Crystals that contain rhodium: calculated density of states near the Fermi level and mean nearest-neighbour distance

The table lists the density of states near the Fermi level and mean nearest-neighbour distance of 12 crystals that contain rhodium, calculated at the LDA level with VASP.

<table>
<tr><th>crystal</th><th>structure</th><th>DOS within 0.2 eV of the Fermi level (states/eV per atom)</th><th>mean nearest-neighbour distance (Å)</th></tr>
<tr><td>PtRh</td><td>R-3m</td><td>1.61</td><td>2.7027</td></tr>
<tr><td>CoRh</td><td>Pmmn</td><td>1.42</td><td>2.5130</td></tr>
<tr><td>CoRhRu2</td><td>P2/m</td><td>1.14</td><td>2.5930</td></tr>
<tr><td>RhO2</td><td>rutile</td><td>0.56</td><td>1.9228</td></tr>
<tr><td>TaAl2Rh</td><td>P4/mmm</td><td>0.51</td><td>2.7321</td></tr>
<tr><td>Al4Ni2AgRh</td><td>P4/mmm</td><td>0.42</td><td>2.5367</td></tr>
<tr><td>CuRh2Sn</td><td>Heusler</td><td>0.37</td><td>2.6343</td></tr>
<tr><td>LiGa2Rh</td><td>Heusler</td><td>0.37</td><td>2.5696</td></tr>
<tr><td>RhSn</td><td>NiAs type</td><td>0.36</td><td>2.6455</td></tr>
<tr><td>Al2RhIr</td><td>Heusler</td><td>0.32</td><td>2.5691</td></tr>
<tr><td>Al2RhRu</td><td>Heusler</td><td>0.29</td><td>2.5564</td></tr>
<tr><td>MnRh3B2C2</td><td>P-6m2</td><td>0.29</td><td>1.9676</td></tr>
</table>

No consistent trend connects the density of states near the Fermi level with the mean nearest-neighbour distance in the present data. Among the crystals considered, TaAl2Rh has the largest mean nearest-neighbour distance (2.7321 Å), while RhO2 has the smallest (1.9228 Å).